This memo covers 6 tungsten vacancies in crystals that contain nitrogen. Their maximum shift of a host atom, defect formation energy and outward shift of the neighbours come from SevenNet-0 calculations run in SevenNet and are given in the table that follows.

```
crystal   crystal structure                                                                  defect  max. shift of a host atom (Å)  defect formation energy (eV)  mean outward shift of neighbours (Å)
WN                  WC type                                             W vacancy, cell of 35 atoms                           0.14                          −0.6                                 0.083
W6MoN7                   Cm                               W vacancy (site 3 of 6), cell of 41 atoms                           0.14                          −0.5                                 0.063
TaWN2                 P-6m2   W vacancy, −1.2% biaxial strain in the (0001) plane, cell of 35 atoms                           0.39                           0.0                                 0.018
WMo3N4                P-3m1                                             W vacancy, cell of 31 atoms                           0.12                           0.6                                −0.008
Ta2WMoN4              P-6m2                                             W vacancy, cell of 31 atoms                           0.20                           0.6                                 0.073
WMoN2              P6_3/mmc  W vacancy, +0.75% biaxial strain in the (0001) plane, cell of 31 atoms                           0.17                           0.7                                −0.038
```

- The largest outward shift of the neighbours in the table belongs to the W vacancy in WN, and the smallest outward shift of the neighbours belongs to the W vacancy in WMoN2.
- In most rows, a higher defect formation energy is paired with a smaller outward shift of the neighbours. Treat this as a tendency, not a rule.
- A counterexample: the W vacancy in Ta2WMoN4 (defect formation energy 0.6 eV, outward shift of the neighbours 0.073 Å) and the W vacancy in TaWN2 (defect formation energy 0.0 eV, outward shift of the neighbours 0.018 Å). The defect formation energy of the W vacancy in Ta2WMoN4 is higher, yet its outward shift of the neighbours is larger.

The pure elements serve as the source and sink for exchanged atoms, and all defects are neutral.